# Calculated minimum direct gap and volume per atom of crystals that contain strontium

Calculated with LDA+U in VASP 6.6.1, the minimum direct gap and volume per atom of 8 crystals that contain strontium are collected in the table below.

| crystal | structure | minimum direct gap (eV) | volume per atom (Å³) |
|---|---|---|---|
| BaSrTi2O6 | P4/mmm | 2.36 | 12.10 |
| SrTiO3 | cubic perovskite | 2.55 | 11.70 |
| Sr2HfTiO6 | P4/mmm | 2.77 | 12.59 |
| SrLaAlO4 | I4mm | 3.15 | 12.20 |
| SrTaSbO6 | F-43m | 3.16 | 13.32 |
| BaSrZr2O6 | P4/mmm | 3.43 | 14.06 |
| BaSrHf2O6 | P4/mmm | 3.78 | 13.68 |
| K2SrC2O6 | R-3m | 3.79 | 14.00 |

Where the minimum direct gap is larger, the volume per atom is usually larger too. An exception is SrTiO3 against BaSrTi2O6: SrTiO3 has the larger minimum direct gap of the two (2.55 eV against 2.36 eV), yet its volume per atom of 11.70 Å³ is smaller than that of BaSrTi2O6 (12.10 Å³). Whether every one of these crystals can actually be made is not something these calculations can show. Some of them exist only on paper.